**Table of elastic constant C33 and longitudinal speed of sound for crystals that contain germanium**

I ran LDA calculations in the unnamed plane-wave code on 10 crystals that contain germanium to get their elastic constant C33 and longitudinal speed of sound. The table gives the results.

| crystal | structure | C33 (GPa) | longitudinal speed of sound (km/s) |
|---|---|---|---|
| ScNbSiGeO8 | I-4m2 | 476 | 8.657 |
| LuNbSiGeO8 | I-4m2 | 463 | 7.495 |
| WGe2 | I4/mmm | 409 | 5.675 |
| LaNbSiGeO8 | I-4m2 | 402 | 7.459 |
| MgGeO3 | R-3 | 309 | 8.100 |
| Mn3Ge2Sn | P6/mmm | 284 | 5.888 |
| Mn3Ge2Pb | P6/mmm | 266 | 5.344 |
| Ti2Pt2SiGe | P-4m2 | 245 | 5.324 |
| YNbSiGeS8 | I-4m2 | 220 | 6.189 |
| GeTe | R3m | 62 | 3.822 |

In this set the elastic constant C33 is lowest for GeTe (62 GPa) and highest for ScNbSiGeO8 (476 GPa). On the whole, the longitudinal speed of sound is higher where the elastic constant C33 is higher. WGe2 does not fit this: its elastic constant C33 is higher than that of MgGeO3 (409 GPa against 309 GPa), yet its longitudinal speed of sound is lower (5.675 km/s against 8.100 km/s). Averaged over the 4 crystals that contain oxygen, the elastic constant C33 is 412 GPa. For the rest it is 248 GPa.